Computed mean nearest-neighbour distance and formation energy of crystals that contain gallium

This table holds mean nearest-neighbour distance and formation energy of 13 crystals that contain gallium. None of it is measured. I calculated everything with PBE in CP2K. The mean atomic mass column comes straight from the formula.

\begin{tabular}{lrrrr}
\hline
crystal & structure & mean atomic mass (u) & mean nearest-neighbour distance (Å) & formation energy (eV/atom) \\
\hline
NbGaO4 & Cmmm & 38 & 1.9990 & -2.239 \\
GaP & R-3m & 50 & 2.3140 & -0.321 \\
Ga3AsP2 & C222 & 58 & 2.4124 & -0.422 \\
GaCuAsCl & I2\_12\_12\_1 & 61 & 2.4188 & -0.283 \\
Ga3In3AsP5 & Cm & 65 & 2.4453 & -0.320 \\
AlGa2Bi2N5 & I-4m2 & 65 & 2.0690 & 0.125 \\
Zn2GaInNi4 & Pmmm & 69 & 2.5390 & -0.190 \\
NbVGa6 & C2/m & 70 & 2.6598 & -0.222 \\
Ga5Sb2As2P & R3m & 77 & 2.5061 & -0.254 \\
Ga4SbAs3 & Cm & 78 & 2.5155 & -0.295 \\
GaInBi2S6 & P-6m2 & 79 & 2.5797 & -0.366 \\
HfGa2Co2 & I4/mmm & 87 & 2.4492 & -0.261 \\
Li2GaInI6 & Fm-3m & 96 & 3.2339 & -0.656 \\
\hline
\end{tabular}

- Of all entries, Li2GaInI6 has the largest mean nearest-neighbour distance (3.2339 Å) and NbGaO4 the smallest (1.9990 Å).
- A larger mean nearest-neighbour distance tends to go with a higher mean atomic mass, though not in every case.
- NbVGa6 and HfGa2Co2 go against this. NbVGa6 has the larger mean nearest-neighbour distance (2.6598 Å against 2.4492 Å), yet its mean atomic mass is lower: 70 u against 87 u.
- For Ga3AsP2 and HfGa2Co2 the mean nearest-neighbour distance is almost equal (2.4124 Å, 2.4492 Å). Their mean atomic masses differ clearly, 58 u and 87 u.

Whether each of these crystals can be made is open. Calculations of this kind do not answer it, and some crystals are purely theoretical.